Here are 13 crystals of space group C2/m that contain tellurium with their mean nearest-neighbour distance and formation energy, calculated with r2SCAN+D3(BJ) using the unnamed code.

```
crystal,mean nearest-neighbour distance (Å),formation energy (eV/atom)
HfTeSe,2.74,-1.266
ThTe2I2,2.99,-1.328
BiAsTe3,2.91,-0.094
Pt3Te4Se2,2.60,-0.416
In2Bi2Sb2Te9,2.98,-0.260
TeH4C9N2,1.27,0.136
Bi2TeSe2,2.93,-0.389
TiSn2Te2S4,2.58,-0.652
AsPTe3,2.77,0.108
TiGeTe6,2.78,-0.335
BiSbTe3,2.91,-0.136
SbAsTe3,2.90,-0.041
Sb4Te3S3,2.75,-0.177
```

Looking at formation energy, TeH4C9N2 comes out highest at 0.136 eV/atom and ThTe2I2 lowest at -1.328 eV/atom. As far as this table goes, knowing the formation energy tells you little about the mean nearest-neighbour distance. On average, the formation energy is -0.009 eV/atom for the 3 crystals that contain arsenic and -0.482 eV/atom for the others.